# Table of surface energy and mean nearest-neighbour distance for films that contain titanium

This data set lists the surface energy and mean nearest-neighbour distance of 15 films that contain titanium. All values were calculated with PET-OMat-S in UPET 0.3.1.

| crystal | crystal structure | film | surface energy (J/m²) | mean nearest-neighbour distance (Å) |
|---|---|---|---|---|
| TiVO4(100) | Pmn2_1 | 7.4 Å | 0.430 | 1.7960 |
| ZrTiN2(110) | P4/mmm | 11.1 Å | 1.081 | 2.1672 |
| TiAu3(100) | I4/mmm | 8.5 Å | 1.216 | 2.7711 |
| TiNbN2(10-10) | P-3m1 | 5.0 Å | 1.474 | 2.0697 |
| Ti2SiGe(010) | C2/m | 3.7 Å | 1.542 | 2.6476 |
| TiAu2(001) | I4/mmm | 8.5 Å | 1.555 | 2.8288 |
| TiAlN2(11-20) | P3m1 | 4.7 Å | 1.599 | 1.8655 |
| TiTaAl4(010) | Amm2 | 5.9 Å | 1.765 | 2.7687 |
| TiVSi4(010) | Amm2 | 5.2 Å | 1.925 | 2.4745 |
| TiPtSi(001) | Pnma | 11.1 Å | 2.080 | 2.4863 |
| TiTaNbMo3(010) | Cmm2 | 4.5 Å | 2.278 | 2.6405 |
| TiMo2(001) | Fmmm | 13.1 Å | 2.693 | 2.6452 |
| TiWC2(11-20) | R-3m | 4.5 Å | 2.821 | 2.0994 |
| TiTaC(11-20) | P3m1 | 7.6 Å | 2.837 | 2.0814 |
| TiB(001) | Pnma | 6.7 Å | 2.926 | 2.0031 |

Of the crystals listed, TiVO4(100) has the smallest mean nearest-neighbour distance (1.7960 Å) and TiAu2(001) the largest (2.8288 Å). The mean nearest-neighbour distance of a crystal here gives little indication of its surface energy.